### Calculated electron affinity and ionisation energy of films with (110) faces that contain sulfur

Below are the electron affinity and ionisation energy of 13 films with (110) faces that contain sulfur, all calculated in Quantum ESPRESSO at the PBEsol level.

| crystal | crystal structure | film | electron affinity (eV) | ionisation energy (eV) |
|---|---|---|---|---|
| LaSO(110) | Cmce | 5.4 Å | 1.90 | 3.98 |
| HgS(110) | zinc blende | 14.6 Å | 5.21 | 5.48 |
| Ga2Cu2Te3S(110) | – | 8 Å, S at the surface | 4.06 | 5.02 |
| SrCaS2(110) | – | 8 Å, Ca at the surface | 2.43 | 4.66 |
| MgS(110) | rock salt | 7.3 Å | 3.43 | 5.23 |
| Ti3Sn3Te2S10(110) | – | 8 Å, Te at the surface | 5.49 | 5.58 |
| ZrSnS4(110) | – | 8 Å, S at the surface | 5.31 | 6.20 |
| Si3SO5(110) | – | 11 Å, S at the surface | 4.08 | 7.07 |
| Cd2SeS(110) | P4/mmm | 5.5 Å | 4.66 | 5.29 |
| Li2S(110) | antifluorite | 8.0 Å | 1.80 | 5.38 |
| SrS(110) | – | 8 Å, Sr at the surface | 1.93 | 4.21 |
| Hg2SeS(110) | Pmc2_1 | 3.7 Å | 4.46 | 5.32 |
| NaLaS2(110) | I4_1/amd | 4.1 Å | 2.06 | 4.95 |

At the extremes of ionisation energy stand Si3SO5(110) with 7.07 eV and LaSO(110) with 3.98 eV. The ionisation energy mostly rises with the electron affinity: a larger electron affinity tends to come with a higher ionisation energy. Ga2Cu2Te3S(110) goes against this: its electron affinity is larger than that of Li2S(110) (4.06 eV against 1.80 eV), yet its ionisation energy is lower (5.02 eV against 5.38 eV). Ga2Cu2Te3S(110) and Si3SO5(110) almost match in electron affinity (4.06 eV against 4.08 eV). Their ionisation energies, 5.02 eV and 7.07 eV, do not.